Here are 10 point defects in crystals that contain silicon with their maximum shift of a host atom, defect formation energy and outward shift of the neighbours, all calculated with PET-OMAD-S in UPET.

```
crystal     crystal structure                                              defect  max. shift of a host atom (Å)  defect formation energy (eV)  mean outward shift of neighbours (Å)
SiC                    P6_3mc    Si-on-C antisite (site 2 of 3), cell of 48 atoms                           0.34                           4.9                                 0.248
Si5PbC6                    Pm           C vacancy (site 1 of 6), cell of 23 atoms                           0.45                           1.2                                 0.205
BaSc4Si3               P4/mmm          Si vacancy (5-fold site), cell of 31 atoms                           0.17                           2.4                                 0.070
SiGe                       Cm   Ge-on-Si antisite (site 6 of 6), cell of 48 atoms                           0.04                           0.0                                 0.040
Si3Ge7                    R3m   Ge-on-Si antisite (site 2 of 3), cell of 30 atoms                           0.04                           0.0                                 0.038
HfTiSi4                  F222  Ti-on-Si antisite (10-fold site), cell of 36 atoms                           0.21                           0.7                                 0.023
NbWMoSi6                 I4mm                  Mo-on-W antisite, cell of 36 atoms                           0.00                          -0.5                                -0.001
MoSiGe                   I4mm                        Ge vacancy, cell of 26 atoms                           0.16                           1.9                                -0.005
NbW2Si5Ge                  Cm          Si vacancy (site 5 of 5), cell of 26 atoms                           0.14                           2.6                                -0.017
Si4Ge2SnC3               P3m1   Si-on-Ge antisite (3-fold site), cell of 30 atoms                           0.04                          -0.2                                -0.031
```

Of all the crystals here, the Si-on-C antisite in SiC comes out with the highest defect formation energy (4.9 eV), while the Mo-on-W antisite in NbWMoSi6 has the lowest (-0.5 eV). Crystals with a larger maximum shift of a host atom mostly have a higher defect formation energy as well, though not without exception. The C vacancy in Si5PbC6 and the Si vacancy in NbW2Si5Ge go against this: the C vacancy in Si5PbC6 has the larger maximum shift of a host atom (0.45 Å against 0.14 Å), yet its defect formation energy is lower, 1.2 eV against 2.6 eV.

These are neutral defects, and the energies count atoms as exchanged with the pure elements.